**Computed density, volume per atom and density of states near the Fermi level, crystals of space group Amm2**

VASP 6.6.1 was used with r2SCAN to calculate the density, volume per atom and density of states near the Fermi level of the 7 crystals of space group Amm2 tabulated below. Mean atomic masses are included for reference and are derived from the formulae, not from the calculations.

| crystal | density (g/cm³) | volume per atom (Å³) | mean atomic mass (u) | DOS within 0.2 eV of the Fermi level (states/eV per atom) |
|---|---|---|---|---|
| TaWMoAs3 | 11.42 | 16.6 | 114.3 | 0.5 |
| ZrTiTa2Si2 | 9.12 | 16.9 | 92.9 | 0.8 |
| CdAu2GeS4 | 6.37 | 23.0 | 88.4 | 0.2 |
| TaWMoN3 | 13.37 | 10.4 | 83.8 | 0.4 |
| Zr2TiTaN2 | 8.40 | 14.5 | 73.2 | 0.4 |
| Mo2Si3Ge | 7.00 | 13.8 | 58.1 | 0.1 |
| Ti6BC3 | 5.06 | 11.0 | 33.4 | 0.8 |

There is no discernible trend connecting mean atomic mass with density of states near the Fermi level in this set. Of the crystals in the table, 3 contain titanium. Their mean density of states near the Fermi level is 0.7 states/eV per atom, whereas the others average 0.3 states/eV per atom.